The formation energy, volume per atom and density of states near the Fermi level of crystals of two elements

Below are calculated values for 7 crystals of two elements. The table gives the formation energy, volume per atom and density of states near the Fermi level, computed with LDA in GPAW.

```
crystal   structure  formation energy (eV/atom)  volume per atom (Å³)  DOS within 0.2 eV of the Fermi level (states/eV per atom)
LuH2       fluorite                     -0.8497                 9.857                                                        0.2
TaIr3    Cu3Au type                     -0.6825                14.342                                                        0.4
Al7Ag          Cmmm                     -0.0087                15.902                                                        0.3
TaAl           R-3m                     -0.0570                16.487                                                        0.6
ZrPt           Cmcm                     -1.1000                18.245                                                        0.4
WS3       ReO3 type                     -0.1252                24.410                                                        0.6
LaTe      rock salt                     -1.6170                31.859                                                        0.7
```

In general, a larger volume per atom goes with a higher density of states near the Fermi level. Compare Al7Ag with TaIr3. The volume per atom is 15.902 Å³ for Al7Ag and 14.342 Å³ for TaIr3. The density of states near the Fermi level is 0.3 states/eV per atom for Al7Ag and 0.4 states/eV per atom for TaIr3, so it is lower for the crystal with the larger volume per atom. Of all crystals in the table, LaTe has the largest volume per atom and LuH2 the smallest.